# Elastic constant C12 and density for crystals that contain indium

Calculated values (PBE, the unnamed code) of the elastic constant C12 and density are listed for 10 crystals that contain indium.

```json
[
  {"crystal": "GaIn2As2P", "structure": "P3m1", "C12 (GPa)": 34.6, "density (g/cm³)": 5.00},
  {"crystal": "In4SbAs3", "structure": "P3m1", "C12 (GPa)": 34.2, "density (g/cm³)": 5.35},
  {"crystal": "AlInCu2O4", "structure": "P-3m1", "C12 (GPa)": 81.3, "density (g/cm³)": 5.67},
  {"crystal": "Ga3InO6", "structure": "R3", "C12 (GPa)": 152.5, "density (g/cm³)": 6.46},
  {"crystal": "GaInSbP", "structure": "R3m", "C12 (GPa)": 31.7, "density (g/cm³)": 4.98},
  {"crystal": "In2CdSe4", "structure": "I-4", "C12 (GPa)": 18.0, "density (g/cm³)": 5.14},
  {"crystal": "In2Te5", "structure": "I4/m", "C12 (GPa)": -3.5, "density (g/cm³)": 5.57},
  {"crystal": "AlIn2P3", "structure": "P3m1", "C12 (GPa)": 42.6, "density (g/cm³)": 3.95},
  {"crystal": "Sc2Al3InN6", "structure": "P3m1", "C12 (GPa)": 106.5, "density (g/cm³)": 4.00},
  {"crystal": "In2Pt", "structure": "I4/mcm", "C12 (GPa)": 74.7, "density (g/cm³)": 11.11}
]
```

The density does not follow the elastic constant C12 in any clear way. Range of the density: from 3.95 g/cm³ for AlIn2P3 to 11.11 g/cm³ for In2Pt.

PBE: volumes usually slightly too large, densities slightly too low.